The table below lists the volumes per atom of 11 crystals of two elements, which I calculated with BLYP+D3(BJ) in VASP. The mean atomic mass follows from the formula alone and is not a result of the calculations.

```
crystal	structure	volume per atom (Å³)	mean atomic mass (u)
TaS2	CdI2 type	18.4	81.7
PbS	R3m	26.7	119.6
BiTe	rock salt	33.4	168.3
CuO	wurtzite	11.4	39.8
WC	Cmmm	11.7	97.9
InP	zinc blende	25.8	72.9
NbAs	I4_1md	17.2	83.9
SnTe	rock salt	32.1	123.2
HfO2	P2_1/c	11.6	70.2
TaN	P-62m	11.4	97.5
TiC	WC type	10.4	29.9
```

The smallest volume per atom in this set is that of TiC (10.4 Å³), and the largest is that of BiTe (33.4 Å³). There is a general tendency for the mean atomic mass to be higher when the volume per atom is larger. The tendency does not hold for InP and WC. The volume per atom of InP is larger (25.8 Å³, against 11.7 Å³ for WC). Its mean atomic mass is lower (72.9 u, against 97.9 u). The comparison of TaS2 with TaN gives another exception. The volume per atom of TaS2, 18.4 Å³, is larger than the 11.4 Å³ of TaN, whereas the mean atomic mass of TaS2, 81.7 u, is lower than the 97.5 u of TaN.